For 18 crystals of space group P3m1, the Debye temperature and mean nearest-neighbour distance were calculated with PBEsol using GPAW. The results are given in the table.

```
crystal,elastic Debye temperature (K),mean nearest-neighbour distance (Å)
TiSi3C4,793.34,1.90
TaSi3C4,665.25,1.92
NbSiC2,608.59,1.96
Sn2PbC3,403.16,2.19
NaLi5As2,400.87,2.60
Zn3BeSeS3,372.36,2.28
AlGa2As3,343.09,2.46
Al4SbAs3,342.35,2.49
Ge2SnS3,306.99,2.65
Zn4TeSeS2,284.99,2.38
AgGaS2,283.84,2.43
In3AsP2,275.07,2.55
CdZnS2,271.67,2.37
In2AsP,262.09,2.57
AlInBiP,228.36,2.51
ZnCdSe2,216.60,2.49
AlIn3Sb4,206.64,2.75
ZnCd2Te3,178.02,2.71
```

- The Debye temperature ranges from 178.02 K for ZnCd2Te3 to 793.34 K for TiSi3C4.
- The mean nearest-neighbour distance tends to decrease as the Debye temperature increases: crystals whose Debye temperature is higher mostly have a smaller mean nearest-neighbour distance.
- Compared with CdZnS2, NaLi5As2 has a higher Debye temperature (400.87 K against 271.67 K) and nevertheless a larger mean nearest-neighbour distance (2.60 Å against 2.37 Å).
- Grouping the table by whether the crystals contain silicon gives a mean Debye temperature of 689.06 K for those 3 crystals and 291.74 K for the others.

Calculations of this kind do not establish whether all of these crystals can be synthesized. Some of them exist only as computed structures.